Here we look at 13 films with (11-20) faces. For each one, the surface energy, ionisation energy, mean nearest-neighbour distance and band gap were calculated with r2SCAN, using the unnamed code.

```json
[
  {"crystal": "HgGeS(11-20)", "crystal structure": "P3m1", "film": "7.1 Å", "surface energy (J/m²)": 0.220, "ionisation energy (eV)": 5.5, "mean nearest-neighbour distance (Å)": 2.50, "band gap (eV)": 1.36},
  {"crystal": "TiO2(11-20)", "crystal structure": "P6_222", "film": "9.5 Å", "surface energy (J/m²)": 0.702, "ionisation energy (eV)": 7.6, "mean nearest-neighbour distance (Å)": 1.82, "band gap (eV)": 3.40},
  {"crystal": "MgZnO2(11-20)", "crystal structure": "P3m1", "film": "6.5 Å", "surface energy (J/m²)": 1.337, "ionisation energy (eV)": 5.9, "mean nearest-neighbour distance (Å)": 1.90, "band gap (eV)": 2.75},
  {"crystal": "Mg2Zn2SeS3(11-20)", "crystal structure": "P3m1", "film": "5.9 Å", "surface energy (J/m²)": 0.573, "ionisation energy (eV)": 6.2, "mean nearest-neighbour distance (Å)": 2.33, "band gap (eV)": 3.18},
  {"crystal": "ScZnAlO4(11-20)", "crystal structure": "R3m", "film": "8.0 Å", "surface energy (J/m²)": 1.335, "ionisation energy (eV)": 6.0, "mean nearest-neighbour distance (Å)": 1.89, "band gap (eV)": 3.65},
  {"crystal": "ZnTe(11-20)", "crystal structure": "P6_422", "film": "11.4 Å", "surface energy (J/m²)": 0.388, "ionisation energy (eV)": 5.0, "mean nearest-neighbour distance (Å)": 2.62, "band gap (eV)": 0.75},
  {"crystal": "CuScO2(11-20)", "crystal structure": "P6_3/mmc", "film": "6.4 Å", "surface energy (J/m²)": 1.150, "ionisation energy (eV)": 4.3, "mean nearest-neighbour distance (Å)": 1.86, "band gap (eV)": 2.52},
  {"crystal": "ScZnGaO4(11-20)", "crystal structure": "R3m", "film": "8.2 Å", "surface energy (J/m²)": 1.263, "ionisation energy (eV)": 6.1, "mean nearest-neighbour distance (Å)": 1.93, "band gap (eV)": 3.07},
  {"crystal": "In2CS(11-20)", "crystal structure": "R3m", "film": "5.8 Å", "surface energy (J/m²)": 0.962, "ionisation energy (eV)": 4.8, "mean nearest-neighbour distance (Å)": 2.24, "band gap (eV)": 0.59},
  {"crystal": "CoAgO2(11-20)", "crystal structure": "P6_3/mmc", "film": "7.1 Å", "surface energy (J/m²)": 1.706, "ionisation energy (eV)": 4.7, "mean nearest-neighbour distance (Å)": 1.91, "band gap (eV)": 0.27},
  {"crystal": "AlInP2(11-20)", "crystal structure": "R3m", "film": "8.0 Å", "surface energy (J/m²)": 0.792, "ionisation energy (eV)": 5.7, "mean nearest-neighbour distance (Å)": 2.40, "band gap (eV)": 1.74},
  {"crystal": "Al2O3(11-20)", "crystal structure": "R-3c", "film": "9.6 Å", "surface energy (J/m²)": 2.265, "ionisation energy (eV)": 7.2, "mean nearest-neighbour distance (Å)": 1.82, "band gap (eV)": 4.03},
  {"crystal": "Cd2PCl(11-20)", "crystal structure": "R3m", "film": "4.3 Å", "surface energy (J/m²)": 0.222, "ionisation energy (eV)": 5.8, "mean nearest-neighbour distance (Å)": 2.47, "band gap (eV)": 2.26}
]
```

As a rule, crystals with a larger mean nearest-neighbour distance have a lower surface energy, though there are exceptions. Compare CoAgO2(11-20) with TiO2(11-20). Although CoAgO2(11-20) has the larger mean nearest-neighbour distance of the two (1.91 Å and 1.82 Å), its surface energy of 1.706 J/m² is higher than the 0.702 J/m² of TiO2(11-20).